# Maximum shift of a host atom and outward shift of the neighbours of titanium vacancies in crystals that contain oxygen

The maximum shift of a host atom and outward shift of the neighbours below were calculated for 16 titanium vacancies in crystals that contain oxygen with MACE-MPA-0, using MACE.

```
crystal,crystal structure,defect,max. shift of a host atom (Å),mean outward shift of neighbours (Å)
Sr2TiO4,Immm,"Ti vacancy, −0.75% biaxial strain in the (100) plane, cell of 34 atoms",0.2,0.080
Sr2TiMnO6,Fm-3m,"Ti vacancy, cell of 39 atoms",0.2,0.093
Sr2HfTiO6,I4/m,"Ti vacancy, cell of 39 atoms",0.2,0.095
Sr5ZrTi4O15,R-3m,"Ti vacancy (site 2 of 2), cell of 24 atoms",0.2,0.096
BaSrTi2O6,P4mm,"Ti vacancy (5-fold site), cell of 29 atoms",0.2,0.110
MgTi4O8,R-3m,"Ti vacancy (site 1 of 2), cell of 25 atoms",0.6,0.113
BaSr2Ti3O9,P-3m1,"Ti vacancy (site 1 of 2), cell of 29 atoms",0.1,0.121
TiAlO3,R3c,"Ti vacancy, cell of 39 atoms",0.2,0.125
TiO2,P4_2/mnm,"Ti vacancy, −1% biaxial strain in the (001) plane, cell of 47 atoms",0.2,0.133
Ti2O3,R-3c,"Ti vacancy, cell of 39 atoms",0.2,0.136
HfTi2NbO8,Cmm2,"Ti vacancy (site 2 of 2), cell of 23 atoms",0.3,0.168
Ti3WO8,Cmmm,"Ti vacancy (site 1 of 2), cell of 23 atoms",0.3,0.212
TiVO3,R3c,"Ti vacancy, cell of 39 atoms",0.3,0.239
Ti2MnNiO6,R3,"Ti vacancy (3-fold site), cell of 39 atoms",0.3,0.293
TiSiN2O,P2_1,"Ti vacancy, cell of 29 atoms",0.8,0.332
Ti3NbO8,Pmm2,"Ti vacancy (site 1 of 3), cell of 23 atoms",1.2,0.333
```

A larger outward shift of the neighbours tends to go with a larger maximum shift of a host atom. The Ti vacancy in BaSr2Ti3O9 goes against this: its outward shift of the neighbours is larger than that of the Ti vacancy in Sr2TiO4 (0.121 Å against 0.080 Å), yet its maximum shift of a host atom is smaller (0.1 Å against 0.2 Å). The outward shift of the neighbours averages 0.099 Å among the 6 crystals that contain strontium and 0.208 Å among the rest.